**Volume per atom, electronic permittivity, density and birefringence calculated for crystals of space group I4mm**

The following table summarizes the volume per atom, electronic permittivity, density and birefringence of 6 crystals of space group I4mm, as calculated with VASP at the PBE level. The synthesizability of these crystals cannot be inferred from calculations of this kind, and a number of them exist only on paper.

```
crystal     volume per atom (Å³)  electronic relative permittivity  density (g/cm³)  birefringence, extraordinary less ordinary index
SrTi2PbO6                 12.855                             6.281            6.285                                           -0.1491
CaTi2PbO6                 13.415                             5.541            5.434                                           -0.1135
Ba3SrCl4F4                23.098                             2.910            4.298                                           -0.0129
RbKHgO2                   24.371                             3.025            4.867                                            0.2311
ZrTiPb2O6                 14.053                             6.408            7.674                                           -0.0714
BaSrZr2O6                 14.873                             4.700            5.620                                           -0.0053
```

The largest volume per atom in the table is found for RbKHgO2 (24.371 Å³), and the smallest for SrTi2PbO6 (12.855 Å³). A larger volume per atom is generally accompanied by a higher birefringence, although the trend is not strict. An exception is found for Ba3SrCl4F4 and BaSrZr2O6. The volume per atom of Ba3SrCl4F4 is larger (23.098 Å³ against 14.873 Å³), yet its birefringence is lower (-0.0129 against -0.0053). When the crystals are grouped, the 3 that contain lead show a mean volume per atom of 13.441 Å³, while the remainder show 20.781 Å³.